## Mean nearest-neighbour distance, effective hole mass, density and formation energy of crystals of space group Imm2

Here we list 16 crystals of space group Imm2 together with their mean nearest-neighbour distance, effective hole mass, density and formation energy. The values are results of PBE calculations that we run in VASP.

```
crystal      mean nearest-neighbour distance (Å)  hole mass (mₑ)  density (g/cm³)  formation energy (eV/atom)
Si5Ge                                      2.374            0.20            2.820                       0.009
Al5Sb2As3                                  2.522            0.31            3.843                      -0.336
AlGaInP3                                   2.422            0.23            3.730                      -0.408
Al6GaAs6P                                  2.464            0.25            3.645                      -0.482
Al3Ga2As2P3                                2.402            0.24            3.511                      -0.489
Al5SbP4                                    2.412            0.35            2.815                      -0.500
Zn4CdTe4S                                  2.571            0.19            5.305                      -0.504
ZnCd2TeSe2                                 2.636            0.13            5.370                      -0.563
Al5As2P3                                   2.403            0.30            2.866                      -0.568
Na2BiSbSeS3                                2.801            0.09            4.760                      -0.663
CaZn2TeS2                                  2.501            0.86            3.768                      -0.924
Na2Sb2SeO3                                 2.299            0.78            4.294                      -1.082
YScAl3N5                                   2.094            0.40            4.476                      -1.221
CaHfAl2O6                                  1.951            1.19            5.998                      -3.113
LuScTa2O8                                  2.004            2.25            7.823                      -3.212
ZrHfTi2O8                                  1.983            2.33            5.794                      -3.239
```

Crystals with a larger effective hole mass mostly have a smaller mean nearest-neighbour distance. One departure is seen for CaZn2TeS2, whose effective hole mass of 0.86 mₑ is larger than the 0.20 mₑ of Si5Ge, while its mean nearest-neighbour distance of 2.501 Å is larger than the 2.374 Å of Si5Ge.

Al5Sb2As3 and AlGaInP3 likewise go against it. With 0.31 mₑ, Al5Sb2As3 has a larger effective hole mass than AlGaInP3 with 0.23 mₑ, yet the mean nearest-neighbour distance of Al5Sb2As3 (2.522 Å) is larger than that of AlGaInP3 (2.422 Å). At the top of the range for mean nearest-neighbour distance stands Na2BiSbSeS3 with 2.801 Å. At the bottom stands CaHfAl2O6 with 1.951 Å.